This table gives effective hole mass, volume per atom and density for 6 crystals of space group Amm2 that contain sulfur, all values calculated with LDA in SIESTA.

```
crystal	hole mass (mₑ)	volume per atom (Å³)	density (g/cm³)
Pb2SeS	0.163	25.79	8.5
Zn2Cd2TeSeS2	0.219	24.30	5.3
Zn4Te2SeS	0.220	23.24	5.6
MgPb5Se2S4	0.240	24.84	7.5
MgCd3Se2S2	0.279	24.92	4.9
Mg2Cd2TeSeS2	0.388	26.24	4.3
```

A higher density tends to go with a smaller effective hole mass. Although the density of MgPb5Se2S4 is higher than that of Zn2Cd2TeSeS2 (7.5 g/cm³ against 5.3 g/cm³), its effective hole mass is larger (0.240 mₑ against 0.219 mₑ). Such calculations leave open whether every one of these crystals can be made, and some are known only on paper.